For 14 crystals that contain mercury, we calculated the band gaps. The calculations used mBJ and were carried out in VASP 6.6.1. Before these calculations, the structures had already been relaxed with PBEsol. The mean atomic mass comes from the formula alone, not from the calculations.

```
crystal             mean atomic mass (u)  band gap (eV)
RbKHgO2 (Cmcm)                      71.4            3.7
Zn2BeHgTe4 (Pm)                    106.3            1.6
HgS (P6_3mc)                       116.3            0.7
CdHg2Te3 (P3m1)                    149.4            0.4
KHgSb (P6_3/mmc)                   120.5            0.0
CdCu4HgSi2Se8 (Pm)                  78.4            0.8
Cd3HgSe4 (P-43m)                   106.7            1.4
HgS (zinc blende)                  116.3            0.7
Zn3Hg3Te5Se (P31m)                 126.2            0.9
Zn3HgTe4 (P-43m)                   113.4            1.6
MgHg4S5 (I-4m2)                     98.7            1.2
Zn3Hg3Te4Se2 (Cm)                  122.2            0.9
Zn2Hg4Te3Se2S (Pm)                 125.5            0.1
HgF2 (rutile)                       79.5            3.4
```

Crystals with a larger band gap tend to have a lower mean atomic mass. Zn3HgTe4 and CdCu4HgSi2Se8 break the pattern. The band gap of Zn3HgTe4, 1.6 eV, is larger than the 0.8 eV of CdCu4HgSi2Se8. Even so, its mean atomic mass is higher: 113.4 u against 78.4 u. At the top of the band gap scale sits RbKHgO2, with 3.7 eV. At the bottom sits KHgSb, with 0.0 eV.